## Mean nearest-neighbour distance and band gap in a set of films with (010) faces that contain nitrogen

Calculations with rev-vdW-DF2, performed in CP2K 2026.2, provide the mean nearest-neighbour distance and band gap of the 7 films with (010) faces that contain nitrogen tabulated below.

```
crystal            crystal structure                    film  mean nearest-neighbour distance (Å)  band gap (eV)
YSc3Ga2In3N9(010)                  –  7 Å, Ga at the surface                               2.2244           0.28
YSc3Al2In3N9(010)                  –  7 Å, Al at the surface                               2.1840           0.70
ZrTi2N3(010)                    Immm                   8.8 Å                               2.0937           0.00
Lu2YSc3In3N9(010)                  –  7 Å, Lu at the surface                               2.2805           1.05
HfTiN2(010)                     Pmmn                   8.8 Å                               2.1147           0.00
YScInN3(010)                       –   7 Å, Y at the surface                               2.2904           1.17
YIn2N3(010)                     Immm                   4.8 Å                               2.3384           0.29
```

In general, the mean nearest-neighbour distance is larger where the band gap is larger. The trend does not hold for all pairs. The band gap of Lu2YSc3In3N9(010) is larger than that of YIn2N3(010) (1.05 eV against 0.29 eV), but its mean nearest-neighbour distance is smaller (2.2805 Å against 2.3384 Å). For the rest of the table the mean band gap is 0.10 eV, whereas for the 4 crystals that contain scandium it is 0.80 eV.